**Calculated mean nearest-neighbour distances of crystals of space group P-6m2**

The mean nearest-neighbour distances given below for 10 crystals of space group P-6m2 were obtained from MACE-MPA-0 calculations performed with MACE. The mean atomic mass listed in the table is not a calculated quantity but follows directly from the chemical formula.

| crystal | mean atomic mass (u) | mean nearest-neighbour distance (Å) |
|---|---|---|
| Co3Pt2Re3 | 141 | 2.62 |
| YNbSN2 | 48 | 2.23 |
| Ta2CN | 97 | 2.25 |
| Pd2BiSb | 136 | 2.80 |
| Al3Cu3Ru2 | 59 | 2.47 |
| IrRu5 | 116 | 2.66 |
| TaNbGa2N4 | 59 | 2.16 |
| Ca3HfAs2C | 66 | 2.65 |
| Sr2TlAsCl2 | 88 | 3.14 |
| ZrNb5N6 | 53 | 2.22 |

The values of mean nearest-neighbour distance span the interval between 2.16 Å, for TaNbGa2N4, and 3.14 Å, for Sr2TlAsCl2. In most cases, a crystal whose mean nearest-neighbour distance is larger also has a mean atomic mass that is higher. The trend does not hold for Sr2TlAsCl2 and Co3Pt2Re3. The mean nearest-neighbour distance is larger for Sr2TlAsCl2 (3.14 Å) than for Co3Pt2Re3 (2.62 Å), but the mean atomic mass of Sr2TlAsCl2, 88 u, is lower than the 141 u of Co3Pt2Re3. Co3Pt2Re3 and Ca3HfAs2C have almost the same mean nearest-neighbour distance (2.62 Å and 2.65 Å) but clearly different values of mean atomic mass (141 u and 66 u).